The table below lists the shear modulus and linear thermal expansion coefficient at 300 K of 8 crystals that contain copper, calculated with PET-OMAD-S in UPET 0.3.1.

| crystal | structure | shear modulus (GPa) | linear thermal expansion at 300 K (×10⁻⁶/K) |
|---|---|---|---|
| AlCuIr2 | P4/mmm | 100.1 | 9.7 |
| AlCu | Pmmn | 52.4 | 17.1 |
| In2Cu3RhO6 | C2/m | 37.0 | 7.2 |
| Li2CuSn | F-43m | 30.0 | 23.0 |
| NbCu3S4 | P-43m | 25.6 | 11.7 |
| BaSrCu4O4 | I-4m2 | 24.4 | 17.4 |
| GaInCu2Te4 | I-4 | 20.3 | 8.4 |
| Cu2IBr | P-4m2 | 14.3 | 13.3 |

The largest linear thermal expansion coefficient at 300 K in the table belongs to Li2CuSn (23.0 ×10⁻⁶/K), the smallest to In2Cu3RhO6 (7.2 ×10⁻⁶/K). For the crystals listed, the shear modulus gives no reliable indication of the linear thermal expansion coefficient at 300 K.